Listed below are 11 films that contain lithium with their mean nearest-neighbour distance and surface energy, all calculated with PET-MAD-S 1.6+D3(BJ) using UPET.

| crystal | crystal structure | film | mean nearest-neighbour distance (Å) | surface energy (J/m²) |
|---|---|---|---|---|
| Li2ZrF6(10-10) | P-31m | 4.3 Å | 1.9261 | 0.512 |
| Li2S(111) | antifluorite | 6.6 Å | 2.4133 | 0.589 |
| NaLi2Sc3N3Cl3(010) | Cm | 15.0 Å | 2.1916 | 1.348 |
| Li2Te(111) | antifluorite | 3.7 Å | 2.7230 | 0.380 |
| CaLi2SiO4(100) | I-42m | 10.1 Å | 1.7849 | 1.373 |
| LiI(110) | rock salt | 8.4 Å | 2.7729 | 0.311 |
| Na3Li3I2Cl4(110) | P2/m | 3.5 Å | 2.4300 | 0.429 |
| Li5AlO4(010) | Pmmn | 9.6 Å | 1.8121 | 1.410 |
| CaLiP(10-10) | P-62m | 12.0 Å | 2.6784 | 1.300 |
| LiBr(10-10) | wurtzite | 3.6 Å | 2.4251 | 0.240 |
| LiBeAs(100) | P4/nmm | 7.5 Å | 2.3313 | 0.916 |

In general, the mean nearest-neighbour distance is smaller where the surface energy is higher. Compared with Li2ZrF6(10-10), CaLiP(10-10) goes against the tendency. Its surface energy is higher (1.300 J/m² against 0.512 J/m²), but its mean nearest-neighbour distance is larger (2.6784 Å against 1.9261 Å). LiI(110) has the largest mean nearest-neighbour distance in the set, 2.7729 Å, while CaLi2SiO4(100) has the smallest mean nearest-neighbour distance, 1.7849 Å.